# Notes on crystals of space group Cmc2_1: shortest interatomic distance, band gap and density

Below are 6 crystals of space group Cmc2_1. For each, the shortest interatomic distance, band gap and density were calculated with PBEsol, using the unnamed plane-wave code.

```
crystal	shortest distance (Å)	band gap (eV)	density (g/cm³)
MoP2	2.16	0.0	6.1
Zn2SbN3	1.97	0.2	6.4
VZn2N3	1.77	1.2	5.5
Bi2SiO5	1.62	2.7	7.9
B2O3	1.38	8.4	3.1
AlHO2	1.02	5.4	3.1
```

Of all entries, B2O3 has the largest band gap (8.4 eV). At the other end stands MoP2, with 0.0 eV. The shortest interatomic distance and the band gap tend to move in opposite directions. Where the shortest interatomic distance is larger, the band gap is mostly smaller. Not every pair follows this. B2O3 has a shortest interatomic distance of 1.38 Å, and AlHO2 one of 1.02 Å. The band gap of B2O3 is larger, however, at 8.4 eV compared with 5.4 eV. We may divide the table into two groups. The 3 crystals that contain oxygen have a mean band gap of 5.5 eV. The others have one of 0.5 eV.

It is usual for PBEsol to give band gaps smaller than the measured ones.